Mean nearest-neighbour distance and band gap computed for a set of crystals that contain magnesium

What follows are 10 crystals that contain magnesium with their mean nearest-neighbour distance and band gap. Every value comes from our own PBEsol+D3(BJ) calculations in VASP.

```
crystal     structure  mean nearest-neighbour distance (Å)  band gap (eV)
MgAl2H8         P-3m1                               1.6386          4.309
MgF2         P6_3/mmc                               1.9106          5.648
MgIn2O4        spinel                               2.0591          1.988
MgGeAsP    I2_12_12_1                               2.3982          1.135
MgCl2       CdI2 type                               2.4783          5.473
Mg5TeSe4        I-4m2                               2.5691          1.916
MgCdHgSe3        P3m1                               2.5823          0.264
MgCdHgTe3        P3m1                               2.7661          0.383
MgI2         P6_3/mmc                               2.7945          1.275
MgTe        rock salt                               2.9085          0.451
```

Of all the entries, MgF2 has the largest band gap, at 5.648 eV, and MgCdHgSe3 has the smallest, at 0.264 eV. Crystals with a larger mean nearest-neighbour distance tend to have a smaller band gap, though this is a tendency and not a strict rule.

Take MgCl2 (mean nearest-neighbour distance 2.4783 Å, band gap 5.473 eV) and MgIn2O4 (mean nearest-neighbour distance 2.0591 Å, band gap 1.988 eV). The first has the larger mean nearest-neighbour distance, but its band gap is larger, which goes against the trend. For the 3 entries that contain tellurium, the mean band gap comes to 0.917 eV. For all other entries it is 2.870 eV.